This table covers 19 crystals of three elements. It gives their mean nearest-neighbour distance and density, calculated with vdW-DF-C09. The program was SIESTA. Mean atomic mass comes from the chemical formula alone, not from the calculations.

| crystal | mean atomic mass (u) | mean nearest-neighbour distance (Å) | density (g/cm³) |
|---|---|---|---|
| AuPdSn8 (C222) | 125.31 | 2.82 | 8.4 |
| LuMnRh2 (Heusler) | 108.93 | 2.74 | 11.4 |
| HfW3N4 (Cmmm) | 98.25 | 2.15 | 15.6 |
| In4Se3S (P3m1) | 91.03 | 2.64 | 5.3 |
| Ge5Te4S (I4/mmm) | 90.56 | 2.86 | 5.9 |
| GaIn4As5 (I-4) | 90.36 | 2.57 | 5.4 |
| Ag2AuCl3 (Cmcm) | 86.51 | 2.59 | 6.8 |
| GaAlSb2 (R3m) | 85.06 | 2.67 | 4.8 |
| GaAgSe2 (I-42d) | 83.88 | 2.50 | 5.5 |
| Mo2Se3S (P3m1) | 76.81 | 2.50 | 6.6 |
| CoPtO2 (R-3m) | 71.50 | 1.92 | 11.7 |
| LuVS4 (I4_1/amd) | 59.03 | 2.23 | 4.3 |
| Zn4SnS5 (R-3m) | 54.05 | 2.57 | 5.1 |
| Ga6AsP5 (P3m1) | 54.01 | 2.39 | 4.2 |
| LiSbS2 (P4/mmm) | 48.21 | 2.65 | 4.0 |
| ZnCuO2 (P4/mmm) | 40.23 | 2.11 | 7.1 |
| Nb2MoB6 (R-3m) | 38.51 | 1.98 | 7.1 |
| Mg2SnO4 (spinel) | 33.05 | 2.03 | 4.7 |
| AlB3P4 (P-43m) | 22.91 | 2.07 | 2.7 |

The mean nearest-neighbour distance and the mean atomic mass tend to rise together. A larger mean nearest-neighbour distance usually comes with a higher mean atomic mass. Compare LiSbS2 and HfW3N4. The mean nearest-neighbour distance of LiSbS2 is larger: 2.65 Å against 2.15 Å. But its mean atomic mass is lower: 48.21 u against 98.25 u.